Here you will find 12 crystals of space group P4/mmm that contain carbon, each with its elastic constant C11, elastic constant C33 and shear modulus as calculated in SevenNet 0.13.0 at the SevenNet-l3i5 level.

| crystal | C11 (GPa) | C33 (GPa) | shear modulus (GPa) |
|---|---|---|---|
| MgScHC | 238.2 | 258.0 | 87 |
| Cr2CN | 366.8 | 451.4 | 60 |
| HfMoCN | 414.0 | 582.6 | 107 |
| ZrVC2 | 450.9 | 488.5 | 155 |
| HfVCN | 525.4 | 646.2 | 155 |
| HfNbCN | 471.5 | 506.1 | 136 |
| Ti2CN | 463.4 | 510.7 | 161 |
| HfTaC2 | 504.9 | 601.6 | 170 |
| MgGaHC | 232.5 | 207.5 | 37 |
| HfWCN | 380.5 | 693.3 | 89 |
| SrFeCO2 | 167.8 | 400.5 | 37 |
| TaVC2 | 510.7 | 691.0 | 152 |

In general, where the elastic constant C11 is higher, the shear modulus is higher too, with some exceptions. It does not hold for TaVC2 and Ti2CN. Here the crystal with the higher elastic constant C11, TaVC2 (510.7 GPa against 463.4 GPa), is also the one whose shear modulus is lower (152 GPa against 161 GPa). Likewise, HfVCN does not follow the pattern relative to HfTaC2. Its elastic constant C11 is higher (525.4 GPa, compared with 504.9 GPa for HfTaC2), and yet its shear modulus of 155 GPa is lower than the value of 170 GPa for HfTaC2.